The 13 crystals with the cubic Laves structure in the table below are compared by their density and mean nearest-neighbour distance, which were computed with GPAW 26.7.0 at the LDA level.

```
crystal  density (g/cm³)  mean nearest-neighbour distance (Å)
TaCo2              13.87                                2.464
ScNi2               7.08                                2.516
HfNi2              12.72                                2.528
YRh2                9.71                                2.762
CaRh2               8.08                                2.764
NaPt2              13.54                                2.767
ZrAl2               4.75                                2.768
SrRh2               9.00                                2.829
LaPt2              15.44                                2.876
SrPd2               8.76                                2.877
Au2Pb              16.17                                2.956
KBi2                7.61                                3.468
RbBi2               8.03                                3.518
```

Of all the crystals in the table, RbBi2 has the largest mean nearest-neighbour distance at 3.518 Å, while TaCo2 has the smallest mean nearest-neighbour distance at 2.464 Å. The density does not follow the mean nearest-neighbour distance in any obvious pattern across this set of crystals. A useful comparison is between LaPt2 and SrPd2: their mean nearest-neighbour distance is very similar at 2.876 Å and 2.877 Å, while their density is clearly different at 15.44 g/cm³ and 8.76 g/cm³.